Calculated elastic constant C33, elastic constant C11, formation energy and mean nearest-neighbour distance of crystals that contain boron

For 6 crystals that contain boron, the elastic constant C33, elastic constant C11, formation energy and mean nearest-neighbour distance were calculated with PET-OMat-S in UPET 0.3.1. The values are collected in the following table.

```
crystal,structure,C33 (GPa),C11 (GPa),formation energy (eV/atom),mean nearest-neighbour distance (Å)
GaB2SbAs2,I-4m2,162.98,174.4,0.147,2.237
Al2B3Sb5,R3m,155.21,110.3,0.336,2.391
Ga2B2PN3,P3m1,451.22,199.5,-0.369,1.725
CuBS2,R3m,231.72,82.8,-0.118,1.974
LiInB2C2,P-3m1,168.01,517.5,0.009,1.942
Al3B3PN5,P3m1,561.89,321.3,-0.862,1.703
```

With 561.89 GPa, the elastic constant C33 of Al3B3PN5 is the highest in the table. That of Al2B3Sb5, 155.21 GPa, is the lowest. Without exception, the order of the crystals by formation energy is opposite to their order by elastic constant C33.